### Crystals with the spinel structure: Young's modulus, lattice parameter a, elastic constant C11 and density

Values of Young's modulus, lattice parameter a, elastic constant C11 and density are given for 11 crystals with the spinel structure. All were obtained from r2SCAN calculations performed with the unnamed plane-wave code.

| crystal | Young's modulus (GPa) | a (Å) | C11 (GPa) | density (g/cm³) |
|---|---|---|---|---|
| Sc2ZnO4 | 206.7 | 8.73 | 247.1 | 4.38 |
| ZnAl2O4 | 280.9 | 8.08 | 306.0 | 4.62 |
| Mg2SnO4 | 189.9 | 8.57 | 214.1 | 4.88 |
| MgIn2O4 | 170.2 | 8.94 | 213.7 | 5.90 |
| ZnGa2O4 | 228.6 | 8.33 | 271.4 | 6.18 |
| MgRh2O4 | 156.6 | 8.55 | 246.7 | 6.26 |
| Zn2SnO4 | 146.1 | 8.64 | 211.9 | 6.46 |
| Ga2CdO4 | 158.8 | 8.61 | 222.9 | 6.57 |
| ZnIn2O4 | 169.8 | 8.93 | 224.1 | 6.71 |
| In2CdO4 | 128.8 | 9.20 | 188.2 | 6.93 |
| Cd2SnO4 | 111.8 | 9.19 | 191.2 | 6.97 |

In general, the Young's modulus is lower where the density is higher. Contrary to this tendency, the Young's modulus of ZnGa2O4 (228.6 GPa) is higher than that of Mg2SnO4 (189.9 GPa), even though the density of ZnGa2O4 (6.18 g/cm³) is higher than that of Mg2SnO4 (4.88 g/cm³).